### Calculated maximum zone-centre phonon frequency without LO shift, lattice parameter a and density of states near the Fermi level of crystals of the CsCl type

Calculations with PBE, run in SIESTA 5.4.2, provide the maximum zone-centre phonon frequency without LO shift, lattice parameter a and density of states near the Fermi level of the 16 crystals of the CsCl type below.

| crystal | max. phonon at Γ, no LO shift (cm⁻¹) | a (Å) | DOS within 0.2 eV of the Fermi level (states/eV per atom) |
|---|---|---|---|
| LiHg | 290 | 3.255 | 0.280 |
| MgAg | 210 | 3.341 | 0.293 |
| ScAl | 283 | 3.381 | 0.424 |
| AlNi | 282 | 2.897 | 0.428 |
| AlCo | 339 | 2.856 | 0.446 |
| WMo | 186 | 3.175 | 0.516 |
| NiGe | 118 | 2.973 | 0.540 |
| CoGe | 213 | 2.937 | 0.570 |
| YCu | 147 | 3.467 | 0.594 |
| MnNi | 243 | 2.924 | 0.740 |
| ZrRh | 157 | 3.297 | 0.966 |
| YZn | 139 | 3.557 | 1.147 |
| TiNi | 214 | 3.002 | 1.395 |
| NbRu | 119 | 3.179 | 1.634 |
| VRu | 81 | 3.013 | 1.646 |
| ZrHf | 152 | 3.566 | 1.837 |

A higher density of states near the Fermi level generally goes along with a lower maximum zone-centre phonon frequency without LO shift in this table, although the trend is not strict. TiNi runs against this trend. Its density of states near the Fermi level is higher than that of NiGe (1.395 states/eV per atom against 0.540 states/eV per atom), yet its maximum zone-centre phonon frequency without LO shift is higher (214 cm⁻¹ against 118 cm⁻¹). The mean density of states near the Fermi level is 0.433 states/eV per atom for the 3 crystals that contain aluminium and 0.935 states/eV per atom for all other entries. The table places ZrHf at the top in density of states near the Fermi level with 1.837 states/eV per atom and LiHg at the bottom with 0.280 states/eV per atom.